# Films that contain arsenic: calculated minimum direct gap and ionisation energy

The table below lists the minimum direct gap and ionisation energy of 6 films that contain arsenic, which I calculated with r2SCAN in GPAW 26.7.0. The crystal structures had been relaxed with PBEsol before these calculations.

```
crystal            crystal structure    film  minimum direct gap (eV)  ionisation energy (eV)
Li3As(111)                Cu3Au type   4.5 Å                      1.0                   4.245
Ga2AsP(100)                   Pmn2_1   3.9 Å                      2.1                   5.666
Al2GaAs3(010)                   Imm2  12.1 Å                      2.0                   5.452
Ga4InAs5(100)                    I-4   9.1 Å                      1.1                   5.166
AlGa2SbAs2(11-20)               P3m1   4.1 Å                      2.0                   5.467
AlGa2AsP2(11-20)                P3m1   7.8 Å                      1.8                   5.632
```

Crystals with a higher ionisation energy mostly had a larger minimum direct gap as well. This did not hold for AlGa2AsP2(11-20) compared with Al2GaAs3(010). With a higher ionisation energy of 5.632 eV against 5.452 eV, AlGa2AsP2(11-20) still had a smaller minimum direct gap, 1.8 eV against 2.0 eV. Of all the crystals in the table, Ga2AsP(100) came out with the highest ionisation energy, 5.666 eV, while Li3As(111) came out with the lowest ionisation energy, 4.245 eV.